# Crystals of space group R3m: maximum zone-centre phonon frequencies without LO shift

The table below lists the maximum zone-centre phonon frequencies without LO shift of 19 crystals of space group R3m, calculated with PBEsol in GPAW. The mean atomic mass in the table was taken from the formula, not calculated.

```
crystal	mean atomic mass (u)	max. phonon at Γ, no LO shift (cm⁻¹)
Ag2IBr	105.64	138.5
SnPbTeS	121.39	162.3
Y2PdPtBi2	149.55	179.9
HgPbSeS	129.71	200.1
CdPbSeS	107.66	203.2
GaInSb2	107.02	207.3
NaBiSeS	85.75	222.4
ZnSnSeS	73.78	320.4
AlInBiAs	106.43	341.6
AlInAs2	72.91	348.6
Li2IBr	55.17	353.0
AlTlSeS	85.60	362.7
Li3GaIn	41.07	373.4
LaLuCO	85.47	532.0
TaGeC2	69.40	635.7
GaBAs2	57.59	639.7
HfSiC2	57.65	780.6
ZnGeN2	41.51	781.8
KNO3	20.22	1370.0
```

In most cases, the crystals with the higher maximum zone-centre phonon frequency without LO shift showed the lower mean atomic mass. An exception to this was found in HfSiC2 compared with Li3GaIn: 780.6 cm⁻¹ against 373.4 cm⁻¹ for the maximum zone-centre phonon frequency without LO shift, which is higher for HfSiC2, but 57.65 u against 41.07 u for the mean atomic mass, which is higher for HfSiC2.